A survey of density and volume per atom in crystals of three elements

For 18 crystals of three elements we collect here the density and volume per atom, obtained from calculations with PBE in VASP.

```json
[
  {"crystal": "Rb5AlO4 (P-43m)", "density (g/cm³)": 2.6, "volume per atom (Å³)": 33.4},
  {"crystal": "Ca2Ge3N (P4/mmm)", "density (g/cm³)": 3.4, "volume per atom (Å³)": 25.1},
  {"crystal": "KScBr4 (F-43m)", "density (g/cm³)": 3.5, "volume per atom (Å³)": 32.3},
  {"crystal": "Ca2AgF (P-3m1)", "density (g/cm³)": 3.6, "volume per atom (Å³)": 23.9},
  {"crystal": "MgCd2S3 (P6/mmm)", "density (g/cm³)": 3.8, "volume per atom (Å³)": 25.0},
  {"crystal": "CsBa3C3 (Pm-3m)", "density (g/cm³)": 4.0, "volume per atom (Å³)": 34.7},
  {"crystal": "CaGe3N (Pm)", "density (g/cm³)": 5.0, "volume per atom (Å³)": 18.0},
  {"crystal": "Be3CdTe4 (P1)", "density (g/cm³)": 5.2, "volume per atom (Å³)": 25.8},
  {"crystal": "NbSnSb3 (R-3m)", "density (g/cm³)": 5.6, "volume per atom (Å³)": 34.5},
  {"crystal": "CdSb2O2 (P6/mmm)", "density (g/cm³)": 5.8, "volume per atom (Å³)": 22.1},
  {"crystal": "Zr3AlN3 (Cm)", "density (g/cm³)": 6.2, "volume per atom (Å³)": 13.1},
  {"crystal": "InCu3O3 (P4mm)", "density (g/cm³)": 6.4, "volume per atom (Å³)": 13.1},
  {"crystal": "Al3Ni2Pd (P-3m1)", "density (g/cm³)": 6.5, "volume per atom (Å³)": 13.0},
  {"crystal": "HfGa2As2 (P4/mmm)", "density (g/cm³)": 7.7, "volume per atom (Å³)": 20.1},
  {"crystal": "Bi3SbO3 (P4/mmm)", "density (g/cm³)": 9.8, "volume per atom (Å³)": 19.2},
  {"crystal": "Ta2GeO (P-4m2)", "density (g/cm³)": 10.1, "volume per atom (Å³)": 18.5},
  {"crystal": "Hf2TaN4 (spinel)", "density (g/cm³)": 11.0, "volume per atom (Å³)": 12.8},
  {"crystal": "W3MoGe8 (P4/mmm)", "density (g/cm³)": 11.0, "volume per atom (Å³)": 15.4}
]
```

The density and the volume per atom broadly run against each other: where the density is higher, the volume per atom is usually smaller. Compare NbSnSb3 with Ca2AgF. Although NbSnSb3 has the higher density (5.6 g/cm³ versus 3.6 g/cm³), its volume per atom of 34.5 Å³ is larger than that of Ca2AgF, which is 23.9 Å³. Why is NbSnSb3 denser than Ca2AgF when its volume per atom is larger? Its atoms are heavier on average, 115.4 u against 51.8 u, and since density is mass over volume, that settles it. The 3 crystals that contain calcium have a mean density of 4.0 g/cm³, the others one of 6.6 g/cm³.